The table lists the longitudinal speed of sound, Poisson's ratio, mean nearest-neighbour distance and elastic constant C33 of 10 crystals of space group P-3m1 that contain silicon. All values were calculated with PET-OMAD-S in UPET 0.3.1.

| crystal | longitudinal speed of sound (km/s) | Poisson's ratio | mean nearest-neighbour distance (Å) | C33 (GPa) |
|---|---|---|---|---|
| SrSi2Sn2 | 4.038 | 0.25 | 2.804 | 65.67 |
| SrAl2Si2 | 5.933 | 0.25 | 2.643 | 88.86 |
| YAl2Si2 | 6.220 | 0.30 | 2.578 | 121.66 |
| In2PdSi2 | 3.687 | 0.40 | 2.573 | 99.93 |
| Ta4V6SiGe | 5.194 | 0.32 | 2.568 | 327.51 |
| Pd3Si2 | 4.741 | 0.42 | 2.477 | 224.73 |
| Ru3Si2 | 5.958 | 0.36 | 2.412 | 311.41 |
| SiGe | 5.928 | 0.25 | 2.393 | 165.49 |
| Si3Ge | 6.809 | 0.26 | 2.366 | 181.39 |
| Si3C | 8.148 | 0.31 | 2.019 | 310.33 |

The data show a tendency for the mean nearest-neighbour distance and the elastic constant C33 to move in opposite directions. A crystal with a larger mean nearest-neighbour distance mostly has a lower elastic constant C33. Ta4V6SiGe runs against this tendency when compared with Si3Ge. Its mean nearest-neighbour distance is larger, with 2.568 Å as opposed to 2.366 Å. Its elastic constant C33, however, is higher, with 327.51 GPa as opposed to 181.39 GPa. Of the crystals listed, SrSi2Sn2 has the largest mean nearest-neighbour distance, at 2.804 Å. The smallest mean nearest-neighbour distance belongs to Si3C, at 2.019 Å. YAl2Si2 and Ta4V6SiGe have nearly the same mean nearest-neighbour distance, 2.578 Å and 2.568 Å. Their elastic constants C33 differ clearly, at 121.66 GPa and 327.51 GPa.